# Crystals of space group Imm2 that contain sulfur: maximum zone-centre phonon frequency without LO shift, lattice parameter a and band gap

So far, 6 crystals of space group Imm2 that contain sulfur have been calculated with PBE in Quantum ESPRESSO 7.5, and their maximum zone-centre phonon frequency without LO shift, lattice parameter a and band gap are listed in the table. As for the mean atomic mass, it is given by the formula rather than computed.

```
crystal    mean atomic mass (u)  max. phonon at Γ, no LO shift (cm⁻¹)  a (Å)  band gap (eV)
MgCd2Te2S                    89                                287.69   4.50          0.855
Zn2CdTeS2                    72                                279.19   4.10          0.482
ZnCd2SeS2                    72                                281.07   4.11          0.871
MgZn2TeS2                    58                                332.58   4.07          1.052
Zn2CdS3                      57                                310.29   3.94          1.531
Mg3Se2S                      44                                319.40   4.17          2.632
```

With some exceptions, the crystals whose band gap is larger also show a higher maximum zone-centre phonon frequency without LO shift. Against this trend, ZnCd2SeS2 has a larger band gap than MgCd2Te2S (0.871 eV and 0.855 eV), but its maximum zone-centre phonon frequency without LO shift of 281.07 cm⁻¹ is lower than the 287.69 cm⁻¹ of MgCd2Te2S. At 332.58 cm⁻¹, the maximum zone-centre phonon frequency without LO shift of MgZn2TeS2 is the highest in the set, while Zn2CdTeS2 comes lowest with 279.19 cm⁻¹. Of the crystals listed, 3 contain magnesium. Their mean maximum zone-centre phonon frequency without LO shift is 313.22 cm⁻¹, while the remaining ones average 290.18 cm⁻¹.